## Calculated distance to the site's neighbours and maximum gap near the Fermi level of lead-doped crystals that contain chlorine

The distance to the site's neighbours and maximum gap near the Fermi level of 8 lead-doped crystals that contain chlorine are listed in the table below. All values were calculated at the PBEsol level with VASP.

```
crystal     crystal structure                                                                 defect  mean distance to neighbours (Å)  max. gap near the Fermi level (eV)
Ag2BrCl                  R-3m                                             Pb-doped, cell of 28 atoms                           2.9539                                 1.0
TlCl                rock salt                                             Pb-doped, cell of 32 atoms                           2.9413                                 1.9
Li4NCl                   C2/m  Pb-doped, −1.5% biaxial strain in the (10-10) plane, cell of 24 atoms                           2.7057                                 0.3
Na3ClO                  Pm-3m                                             Pb-doped, cell of 40 atoms                           2.3586                                 1.5
NaCoCl3                  Cmcm                                             Pb-doped, cell of 30 atoms                           2.9436                                 0.5
Cs2AgBiCl6              Fm-3m                                             Pb-doped, cell of 40 atoms                           2.7450                                 1.6
Cs3Sb2Cl9                P321                                             Pb-doped, cell of 28 atoms                           2.7613                                 2.2
AgCl                rock salt                                             Pb-doped, cell of 32 atoms                           2.8565                                 0.9
```

No clear relation between the distance to the site's neighbours and the maximum gap near the Fermi level is apparent in this table. The distance to the site's neighbours ranges from 2.3586 Å for Pb-doped Na3ClO to 2.9539 Å for Pb-doped Ag2BrCl.